### Films with (110) faces: calculated band gap and ionisation energy

The table below lists the band gap and ionisation energy of 8 films with (110) faces, calculated with PBE+D4 in CP2K. All structures used here were relaxed beforehand with PBEsol.

```
crystal       crystal structure    film  band gap (eV)  ionisation energy (eV)
NaCl(110)             rock salt   4.0 Å          4.489                     6.6
GaP(110)            zinc blende   5.8 Å          0.364                     5.4
InP(110)            zinc blende  18.7 Å          1.001                     5.3
GaB2As3(110)             Cmc2_1   5.4 Å          0.734                     5.1
AlCuTe2(110)              I-42d   8.5 Å          0.856                     5.0
AlSb(110)           zinc blende  13.1 Å          0.651                     4.9
ZnCdTe2(110)              I-42d   8.9 Å          1.716                     4.9
InAs(110)           zinc blende   6.5 Å          0.398                     4.9
```

We find no systematic dependence of the ionisation energy on the band gap among these crystals.